# Minimum direct gap and formation energy of crystals of space group C2/m that contain sulfur

For 12 crystals of space group C2/m that contain sulfur I calculated the minimum direct gap and formation energy with PBE, using CP2K 2026.2, and collected the results below. Mean atomic mass comes from the formula alone, not from the calculations.

```
crystal	minimum direct gap (eV)	mean atomic mass (u)	formation energy (eV/atom)
K2LaLuS4	2.414	65.04	-1.91
Cs2LaLuS4	2.340	88.49	-1.85
LaLuTl2S4	1.708	106.36	-1.52
Pb2TeS	0.666	143.51	-0.45
TaPb2BiS6	0.656	99.67	-0.55
Ag2SiPbS4	0.603	72.41	-0.20
Sb2As2Te3S3	0.594	87.23	-0.07
Pb4SeS3	0.475	125.49	-0.56
Pb5SeS4	0.465	124.32	-0.56
TaPb2SbS6	0.442	90.95	-0.50
Pb6Se5S	0.302	139.18	-0.58
Sr4ScNbS8	0.271	53.20	-1.69
```

The highest formation energy belongs to Sb2As2Te3S3 (-0.07 eV/atom), the lowest to K2LaLuS4 (-1.91 eV/atom). There is no clear trend linking minimum direct gap to formation energy among these crystals. The 3 crystals that contain lanthanum have a mean formation energy of -1.76 eV/atom, the others one of -0.57 eV/atom.

One caveat: these calculations say nothing about whether every crystal here can be made, and some are known only on paper.